This table collects the calculated band gap, maximum atomic spin moment and lattice parameter b of 7 crystals of space group P2/c that contain oxygen. All values come from PBEsol calculations carried out in the unnamed code.

| crystal | band gap (eV) | max. spin moment of an atom (μB) | b (Å) |
|---|---|---|---|
| MnWO4 | 0.5 | 4.1 | 5.7137 |
| NiWO4 | 0.4 | 1.5 | 5.6235 |
| NbFeO4 | 0.2 | 3.7 | 5.6182 |
| NbMnO4 | 0.0 | 3.1 | 5.5954 |
| DyTaO4 | 0.0 | 4.9 | 5.4368 |
| CuWO4 | 0.0 | 0.6 | 5.5242 |
| NbNiO4 | 0.0 | 0.7 | 5.4485 |

There is a general tendency for a larger lattice parameter b to be accompanied by a larger band gap. The 3 crystals that contain tungsten have a mean lattice parameter b of 5.6205 Å, against 5.5247 Å for the rest. The largest lattice parameter b in the table belongs to MnWO4, at 5.7137 Å, and the smallest to DyTaO4, at 5.4368 Å.